**Computed outward shift of the neighbours, maximum shift of a host atom and defect formation energy of point defects in crystals that contain carbon**

The table below lists the outward shift of the neighbours, maximum shift of a host atom and defect formation energy of 12 point defects in crystals that contain carbon. All values were calculated with PET-OMat-S in UPET.

```
crystal    crystal structure                                                                         defect  mean outward shift of neighbours (Å)  max. shift of a host atom (Å)  defect formation energy (eV)
WSiC2                   P3m1                               C-on-Si antisite (site 1 of 2), cell of 32 atoms                                 -0.22                          0.336                           3.3
HfTi5W2C8               C2/m                                     Ti vacancy (site 3 of 3), cell of 31 atoms                                  0.08                          0.102                           7.5
SiC                 wurtzite  C-on-Si antisite, −0.75% biaxial strain in the (0001) plane, cell of 48 atoms                                 -0.22                          0.225                           3.5
Al4C3                   R-3m                                     Al vacancy (site 2 of 2), cell of 27 atoms                                  0.16                          0.258                           4.0
GeSiC2                 P-4m2                     Ge-on-C antisite (next to 2 Ge and 2 Si), cell of 32 atoms                                  0.26                          0.264                           3.6
Ta2Nb4C3                  Cm                                     Ta vacancy (site 2 of 2), cell of 26 atoms                                  0.08                          0.086                           4.3
Si2Ge5C                 P3m1                                                    C vacancy, cell of 31 atoms                                 -0.24                          1.592                          -1.6
Ti2CN                   R-3m                                     Ti vacancy (next to 6 C), cell of 31 atoms                                  0.04                          0.055                           7.3
NbSi3C4                  R3m                              Nb-on-Si antisite (site 1 of 3), cell of 32 atoms                                  0.15                          0.331                           1.6
Ge3C                    P3m1                               Ge-on-C antisite (site 1 of 2), cell of 32 atoms                                  0.25                          0.464                           0.9
Ti6CN5                  C2/m                                      N vacancy (site 3 of 3), cell of 23 atoms                                  0.06                          0.070                           2.7
W2Mo3C5                P-6m2                                                    W vacancy, cell of 39 atoms                                  0.08                          0.078                           5.6
```

At the top end, the defect formation energy of the Ti vacancy in HfTi5W2C8 was 7.5 eV. At the bottom end was the C vacancy in Si2Ge5C, with a defect formation energy of -1.6 eV. I found that a larger maximum shift of a host atom usually went together with a lower defect formation energy. The trend was broken by the Al vacancy in Al4C3 and the N vacancy in Ti6CN5: although the maximum shift of a host atom of the Al vacancy in Al4C3 (0.258 Å) was larger than that of the N vacancy in Ti6CN5 (0.070 Å), its defect formation energy (4.0 eV) was higher than that of the N vacancy in Ti6CN5 (2.7 eV). The defects were neutral, and their energies were taken for atoms exchanged with the pure elements.